For this exercise we computed the band gap and electron affinity of 8 films that contain tin with PBEsol, using PySCF, and collected the results in the following table.

| crystal | crystal structure | film | band gap (eV) | electron affinity (eV) |
|---|---|---|---|---|
| SiGeSn(100) | C2/m | 6.2 Å, H-capped | 1.0 | 3.5 |
| GeSnTeS(11-20) | R3m | 4.2 Å | 1.0 | 3.8 |
| SnGeSiC(11-20) | R3m | 3.7 Å | 0.8 | 4.0 |
| CdSnSb2(11-20) | P3m1 | 4.6 Å | 0.9 | 4.0 |
| Sn5Te4Se(11-20) | R-3m | 8.8 Å | 0.4 | 4.1 |
| KSn2AsBr2(11-20) | P-6m2 | 6.3 Å | 0.2 | 4.1 |
| CdSnP2(11-20) | P3m1 | 8.3 Å | 0.7 | 4.6 |
| SnSeS(110) | I4_1md | 5.3 Å | 0.7 | 4.8 |

There is a general tendency in the table for the electron affinity to decrease as the band gap increases. You can see an exception in SnSeS(110) and KSn2AsBr2(11-20): SnSeS(110) has the larger band gap of the two, 0.7 eV compared with 0.2 eV, and still its electron affinity (4.8 eV) is larger than that of KSn2AsBr2(11-20) (4.1 eV). The 3 crystals that contain germanium have a mean electron affinity of 3.8 eV, while the others average 4.3 eV.